Computed mean nearest-neighbour distance and surface energy for a set of films with (11-20) faces

The following values of mean nearest-neighbour distance and surface energy for 11 films with (11-20) faces are calculated, not measured. The calculations used SevenNet-l3i5+D3(BJ) as implemented in SevenNet 0.13.0.

| crystal | crystal structure | film | mean nearest-neighbour distance (Å) | surface energy (J/m²) |
|---|---|---|---|---|
| WN2(11-20) | P-6m2 | 5.8 Å | 1.58 | 2.9 |
| ScAlO3(11-20) | R3m | 6.4 Å | 1.88 | 1.7 |
| CuScO2(11-20) | P6_3/mmc | 6.4 Å | 1.88 | 1.3 |
| Li2TaNbO6(11-20) | R-3 | 7.7 Å | 1.94 | 1.3 |
| AlCuNCl(11-20) | P3m1 | 8.1 Å | 1.97 | 1.1 |
| MgZnO2(11-20) | R-3m | 4.5 Å | 2.03 | 2.2 |
| ScInCdO4(11-20) | R3m | 8.5 Å | 2.10 | 1.2 |
| GaInS3(11-20) | R3c | 9.5 Å | 2.33 | 0.5 |
| CdS(11-20) | wurtzite | 8.4 Å | 2.49 | 0.5 |
| CsGeCl3(11-20) | R3m | 11.6 Å | 2.63 | 0.2 |
| BaAgBi(11-20) | P6_3/mmc | 7.4 Å | 3.04 | 0.7 |

In terms of mean nearest-neighbour distance, BaAgBi(11-20) comes top with 3.04 Å and WN2(11-20) bottom with 1.58 Å. The mean nearest-neighbour distance and the surface energy tend to move in opposite directions across the table. MgZnO2(11-20) does not follow this pattern: its surface energy is higher than that of CuScO2(11-20) (2.2 J/m² against 1.3 J/m²), yet its mean nearest-neighbour distance is larger (2.03 Å against 1.88 Å).